Calculated minimum optical phonon frequency and bulk modulus of crystals that contain platinum

Using EAM in LAMMPS, I worked out the minimum optical phonon frequency and bulk modulus for 7 crystals that contain platinum, and these calculated values make up the table below.

| crystal | structure | min. optical phonon at Γ (cm⁻¹) | bulk modulus (GPa) |
|---|---|---|---|
| Fe3Ni2Pt | C2/m | 114 | 161.8 |
| CuPtMo6 | Pm-3 | 105 | 225.1 |
| CoNi2Pt | P4mm | 104 | 184.4 |
| Fe6CoPt | P4/mmm | 102 | 209.7 |
| Ni2PdPt | P4mm | 96 | 189.7 |
| CuPt8 | I4/mmm | 83 | 280.1 |
| FePd2Pt3 | Pmmm | 28 | 256.9 |

Crystals whose bulk modulus is higher mostly turn out to have a lower minimum optical phonon frequency. CuPtMo6 and Ni2PdPt are a case where the tendency fails, since CuPtMo6 has the higher bulk modulus (225.1 GPa compared with 189.7 GPa) but a minimum optical phonon frequency that is higher (105 cm⁻¹ compared with 96 cm⁻¹). If the table is split into the 3 crystals that contain nickel and the remainder, the mean minimum optical phonon frequency is 105 cm⁻¹ for the first group and 80 cm⁻¹ for the second. The minimum optical phonon frequency ranges from 28 cm⁻¹ for FePd2Pt3 up to 114 cm⁻¹ for Fe3Ni2Pt.